Calculated bulk modulus and Young's modulus of crystals of three elements

The following data cover 16 crystals of three elements. Their bulk modulus and Young's modulus were calculated with PBEsol, using the unnamed code. The mean atomic mass is not a calculated result but follows from the formula.

| crystal | structure | bulk modulus (GPa) | mean atomic mass (u) | Young's modulus (GPa) |
|---|---|---|---|---|
| NaMgF3 | cubic perovskite | 73.95 | 20.86 | 111.2 |
| LiCuO2 | R-3m | 126.91 | 25.62 | 178.9 |
| SiSnC2 | P3m1 | 169.96 | 42.70 | 286.1 |
| Co2RuSi6 | P-3m1 | 190.47 | 43.05 | 159.4 |
| Ga5AsP4 | R3m | 81.61 | 54.74 | 126.5 |
| AlGa2As3 | Imm2 | 70.37 | 65.20 | 104.7 |
| Nb3AsP2 | C2 | 193.49 | 69.26 | 278.1 |
| AlCd2Cu5 | I4/mmm | 125.18 | 71.19 | 118.5 |
| IrWO4 | I4_1md | 275.91 | 73.34 | 220.1 |
| AlCuPd2 | Pmma | 179.46 | 75.84 | 174.7 |
| GeSn2C | P-4m2 | 78.24 | 80.52 | 99.5 |
| CsAgO | I4/mmm | 24.52 | 85.59 | 24.0 |
| CaSn3Se4 | Pm-3m | 55.16 | 89.01 | 75.3 |
| In3NiCu | P3m1 | 96.83 | 93.34 | 110.4 |
| Hf3TaC4 | P4/mmm | 271.66 | 95.56 | 501.1 |
| TaAgPt3 | Cm | 245.23 | 174.81 | 249.1 |

Of the crystals listed, Hf3TaC4 has the highest Young's modulus (501.1 GPa) and CsAgO the lowest Young's modulus (24.0 GPa). There is a general tendency for a higher bulk modulus to be accompanied by a higher Young's modulus. IrWO4 is an exception: its bulk modulus is higher than that of SiSnC2 (275.91 GPa against 169.96 GPa), yet its Young's modulus is lower (220.1 GPa against 286.1 GPa). Of the crystals listed, 3 contain carbon. Their mean Young's modulus is 295.6 GPa, compared with 148.5 GPa for the others. The bulk modulus of IrWO4, 275.91 GPa, is close to that of Hf3TaC4, 271.66 GPa. Their Young's moduli, however, are 220.1 GPa and 501.1 GPa.